### Computed mean nearest-neighbour distance, density, lattice parameter c and minimum direct gap for crystals of space group Pmmm that contain bromine

We calculated the mean nearest-neighbour distance, density, lattice parameter c and minimum direct gap of 10 crystals of space group Pmmm that contain bromine with PBEsol in Quantum ESPRESSO. The results are collected in the table.

```
crystal    mean nearest-neighbour distance (Å)  density (g/cm³)  c (Å)  minimum direct gap (eV)
RbMgHBr2                                2.5562            3.758  7.724                     4.01
NaMgHBr2                                2.4698            3.320  7.448                     3.82
CsCaI2Br                                3.1679            4.132  8.236                     3.56
NaZnHBr2                                2.4001            4.268  7.393                     2.35
MgAgHBr2                                2.4273            4.987  7.461                     2.22
CsPbI2Br                                3.2769            5.109  8.293                     2.17
CsGeI2Br                                3.0745            4.791  7.965                     1.70
CsSnI2Br                                3.2222            4.623  8.222                     1.49
CsCdI2Br                                3.0826            5.106  7.955                     1.35
CsPbIBrCl                               3.1500            4.668  6.296                     1.28
```

In general, the lattice parameter c is larger where the mean nearest-neighbour distance is larger. The tendency fails for CsPbIBrCl and RbMgHBr2. Although CsPbIBrCl has the larger mean nearest-neighbour distance, 3.1500 Å against 2.5562 Å, its lattice parameter c of 6.296 Å is smaller than the 7.724 Å of RbMgHBr2.